The table below collects the lattice parameter a and formation energy of 17 crystals of space group Pm-3n, all of which were calculated at the MACE-MPA-0 level with MACE.

| crystal | a (Å) | formation energy (eV/atom) |
|---|---|---|
| Mn3Si | 4.464 | −0.31 |
| Cr3Ge | 4.588 | −0.11 |
| Fe3As | 4.598 | −0.02 |
| Cr3Ga | 4.613 | −0.04 |
| V3Si | 4.665 | −0.46 |
| V3Ge | 4.720 | −0.33 |
| Re3Ge | 4.900 | 0.44 |
| PtMo3 | 5.012 | −0.13 |
| TaW3 | 5.114 | 0.11 |
| Ta3Rh | 5.136 | −0.32 |
| Nb3Au | 5.222 | −0.10 |
| Ti3Sn | 5.228 | −0.31 |
| Ti3In | 5.258 | −0.13 |
| Nb3Sb | 5.320 | −0.31 |
| Nb3In | 5.329 | 0.00 |
| Nb3Sn | 5.339 | −0.20 |
| CaPt3O4 | 5.845 | −1.19 |

Of the crystals in the table, Re3Ge has the highest formation energy, at 0.44 eV/atom, while CaPt3O4 has the lowest, at −1.19 eV/atom. Across the table, the formation energy and the lattice parameter a appear largely unrelated.